The table below lists the density and mean nearest-neighbour distance of 16 crystals of three elements, as calculated with r2SCAN in the unnamed plane-wave code. It should be noted that the mean atomic mass is taken from the formula rather than from the calculations.

```
crystal    structure  mean atomic mass (u)  density (g/cm³)  mean nearest-neighbour distance (Å)
GaIn2Sb3       P-3m1                110.77             6.90                                 2.96
TiAlAg2         Cmcm                 72.65             7.27                                 2.80
RbFeCl3     P6_3/mmc                 49.53             3.19                                 2.69
SrZn3Cu2      P6/mmm                 68.48             6.61                                 2.66
Cu3Au3Sn2       Amm2                127.37            12.43                                 2.65
Nb2Cr3Mo        R-3m                 72.96             8.28                                 2.63
In3SbP2         Imm2                 88.03             5.11                                 2.60
MgGeS3           R-3                 38.62             3.37                                 2.42
Cr3CuN         Pm-3m                 46.71             7.31                                 2.03
Li2SnF6        P-31m                 27.40             4.28                                 1.99
ScMnO3          R-3c                 29.58             4.69                                 1.98
Ca2Co2O5        Pbam                 30.89             4.62                                 1.97
GaInO3            Cm                 46.51             6.38                                 1.94
Sc3Al5N8          Pm                 23.86             3.37                                 1.92
HfMoO5            Pm                 50.63             6.23                                 1.88
HgSiN2          P3m1                 64.17             8.66                                 1.85
```

- Crystals with a higher density mostly have a higher mean atomic mass as well.
- An exception is found in Cr3CuN and In3SbP2: Cr3CuN has the higher density of the two (7.31 g/cm³ against 5.11 g/cm³), yet its mean atomic mass is lower than that of In3SbP2 (46.71 u against 88.03 u).
- Despite its heavier atoms, In3SbP2 is less dense than Cr3CuN. Each atom of In3SbP2 occupies more room (28.59 Å³ against 10.61 Å³), and because density equals mean atomic mass over volume per atom, this accounts for the difference.